## Lattice parameters a for crystals with the rock-salt structure

The table lists the lattice parameters a of 7 crystals with the rock-salt structure, calculated with PBE+D4 in the unnamed code. The mean atomic mass is taken from the formula, not from any calculation.

\begin{tabular}{lrr}
\hline
crystal & mean atomic mass (u) & a (Å) \\
\hline
CdSe & 95.7 & 5.657 \\
InAs & 94.9 & 5.671 \\
LuN & 94.5 & 4.725 \\
PrN & 77.5 & 5.006 \\
ScAs & 59.9 & 5.424 \\
CoO & 37.5 & 4.219 \\
TiC & 29.9 & 4.305 \\
\hline
\end{tabular}

The largest lattice parameter a belongs to InAs (5.671 Å), the smallest lattice parameter a to CoO (4.219 Å). Crystals with a larger lattice parameter a mostly have a higher mean atomic mass. The tendency fails for ScAs compared with LuN: lattice parameter a 5.424 Å against 4.725 Å, yet mean atomic mass 59.9 u against 94.5 u, so its mean atomic mass is lower despite its larger lattice parameter a.